**Calculated density and volume per atom for crystals of space group Fm-3m**

This page collects calculated density and volume per atom for 8 crystals of space group Fm-3m. The calculations used SevenNet-0 in SevenNet 0.13.0. Note on the mass column: these values come from the formulas, not from the calculations.

| crystal | mean atomic mass (u) | density (g/cm³) | volume per atom (Å³) |
|---|---|---|---|
| Cs2LiMnC6N6 | 30.24 | 2.6 | 19.54 |
| Ca2TiMnO6 | 27.90 | 4.1 | 11.30 |
| LaYTi2O6 | 41.95 | 5.8 | 12.10 |
| BaCaSn2O6 | 51.08 | 6.0 | 14.10 |
| K2TaSbO6 | 47.69 | 6.1 | 13.03 |
| BaSrRu2O6 | 52.31 | 6.7 | 13.04 |
| BaCaHf2O6 | 63.04 | 7.3 | 14.35 |
| NiW3 | 152.55 | 16.8 | 15.03 |

The mean atomic mass tends to follow the density. Higher values of one mostly come with higher values of the other. Compare Ca2TiMnO6 (density 4.1 g/cm³, mean atomic mass 27.90 u) with Cs2LiMnC6N6 (density 2.6 g/cm³, mean atomic mass 30.24 u). Here the crystal with the higher density has the lower mean atomic mass.

Density is the mean atomic mass divided by the volume per atom. For Cs2LiMnC6N6, the mean atomic mass is larger than for Ca2TiMnO6. But the volume per atom is also larger: 19.54 Å³ against 11.30 Å³. That difference in volume is why Cs2LiMnC6N6 ends up less dense. The density ranges from 2.6 g/cm³ for Cs2LiMnC6N6 to 16.8 g/cm³ for NiW3. Some of these crystals exist only on paper. Calculations of this kind do not tell us which ones can be made.